Computed work function and net spin moment per atom of selected films that contain manganese

The following table gives calculated work function and net spin moment per atom for 14 films that contain manganese. The calculations used LDA and were carried out with VASP. Before the present calculations, each structure was relaxed with PBE.

```
crystal,crystal structure,film,work function (eV),net moment per atom (μB)
TaMn(100),Cmmm,11.1 Å,4.0,0.66
MnBi(11-20),NiAs type,8.6 Å,4.4,1.74
CaMnSi(100),P4/nmm,9.8 Å,3.6,0.65
CsMn2P2(101),I4/mmm,3.7 Å,4.2,1.28
Sr2MnO4(001),–,"12 Å, Sr at the surface",3.5,0.43
MnGe(001),P2_13,4.8 Å,4.8,1.27
Mn2SiGe(100),P2_1,9.2 Å,4.6,0.79
MnGaGe(100),P4/nmm,9.9 Å,4.8,0.76
MnCoS2(11-20),R-3m,5.3 Å,4.9,1.05
MnCuSb(100),–,"8 Å, Mn at the surface",4.5,1.22
MnGeSn(100),P4/nmm,10.8 Å,4.6,0.84
MnFe3Co(0001),–,"8 Å, Mn at the surface",3.9,2.59
SrMnPbO4(001),–,"12 Å, Pb at the surface",4.4,0.43
Mg2MnAu(0001),–,"8 Å, Mn at the surface",4.0,1.03
```

These data do not suggest a clear dependence of the net spin moment per atom on the work function.